# Calculated Fermi velocity and maximum atomic spin moment of crystals of two elements

We consider 16 crystals of two elements. Their Fermi velocity and maximum atomic spin moment were calculated at the PBEsol level with GPAW 26.7.0 and are listed in the table.

```
crystal    structure  mean Fermi velocity (×10⁵ m/s)  max. spin moment of an atom (μB)
MnPt       CsCl type                             5.7                              3.73
MnGa          P4/mmm                             5.3                              2.37
Al2Co      CdI2 type                             4.6                              0.49
FeAg            Cmmm                             3.9                              2.72
MnIr       CsCl type                             3.4                              3.23
AgRu         WC type                             3.4                              0.18
VPt        CsCl type                             3.0                              1.48
CoSi2         P4/mmm                             3.0                              0.12
Co3Ag          P-6m2                             2.8                              1.68
Co3Cu          P-6m2                             2.8                              1.60
TiN          WC type                             2.8                              0.29
NiO      zinc blende                             2.6                              1.39
MgCo         WC type                             2.5                              1.38
AlCo            P3m1                             2.4                              1.28
CoCu3     Cu3Au type                             2.3                              1.30
MnCo3         P4/mmm                             2.0                              2.81
```

The highest Fermi velocity in the table belongs to MnPt (5.7 ×10⁵ m/s), and the lowest to MnCo3 (2.0 ×10⁵ m/s). No systematic connection between the Fermi velocity and the maximum atomic spin moment is apparent in these results. A mean Fermi velocity of 4.1 ×10⁵ m/s is found for the 4 crystals that contain manganese, compared with 3.0 ×10⁵ m/s for the rest.